For 9 crystals that contain indium, we calculated the volume per atom and density with LDA, using SIESTA 5.4.2, and collect the results in the following table. Unlike the other columns, the mean atomic mass does not come from the calculations but simply from the formula.

```
crystal      structure  volume per atom (Å³)  mean atomic mass (u)  density (g/cm³)
Ta3In           P4/mmm                17.937                   164           15.221
ZrInCdNi2         Cmmm                16.130                    87            8.974
GaInO3             R32                11.020                    47            7.008
GaInN2          Pmn2_1                13.092                    53            6.740
GaIn2As3          Imm2                25.827                    87            5.616
AlInSe3            R32                22.669                    76            5.548
GaIn4As4P         Imm2                26.157                    86            5.457
AlIn3SbAs2P       Amm2                27.234                    84            5.137
Na3InSe2          Pmmm                29.808                    57            3.173
```

In most cases, a higher density goes together with a smaller volume per atom. The trend does not hold for Ta3In and GaInO3. Although Ta3In has the higher density of the two (15.221 g/cm³ against 7.008 g/cm³), its volume per atom is larger than that of GaInO3 (17.937 Å³ against 11.020 Å³). Why is Ta3In denser than GaInO3 when its volume per atom is larger? Its atoms are heavier on average (164 u against 47 u), and density is mean atomic mass over volume per atom. The volume per atom is largest for Na3InSe2 (29.808 Å³) and smallest for GaInO3 (11.020 Å³).